**Table of band gap and effective hole mass for crystals of space group Cm that contain phosphorus**

The band gap and effective hole mass shown here were obtained from LDA calculations in GPAW for 14 crystals of space group Cm that contain phosphorus. The atomic positions and cell shapes came from an earlier relaxation with r2SCAN. Unlike the other columns, the mean atomic mass did not come from the calculations, since it follows from the formula alone.

```
crystal,band gap (eV),hole mass (mₑ),mean atomic mass (u)
Al4As3P,1.58,0.310,45.46
AlGa2P3,1.53,0.237,43.23
AlGaInP3,1.42,0.239,50.74
Al2InAsP2,1.40,0.238,50.94
Al4Ga2AsP5,1.36,0.302,39.76
Al8AsP7,1.35,0.322,31.72
Al5InP6,1.35,0.317,36.30
Al5GaAs5P,1.30,0.215,50.85
Ga3AsP2,0.97,0.197,57.67
Al5GaSbAs3P2,0.88,0.260,51.09
Ga3InAsP3,0.78,0.137,61.48
Al3Ga3SbAs3P2,0.68,0.201,58.22
Ga4As3P,0.60,0.109,66.83
Al2Ga4SbAs3P2,0.38,0.168,61.78
```

Al8AsP7 came out with the largest effective hole mass, 0.322 mₑ, and Ga4As3P with the smallest effective hole mass, 0.109 mₑ. When the crystals were compared, those with a larger effective hole mass mostly had a lower mean atomic mass. The trend was broken by Al5GaSbAs3P2 and AlGa2P3: although the effective hole mass of Al5GaSbAs3P2 (0.260 mₑ) was larger than that of AlGa2P3 (0.237 mₑ), its mean atomic mass (51.09 u) was higher than that of AlGa2P3 (43.23 u).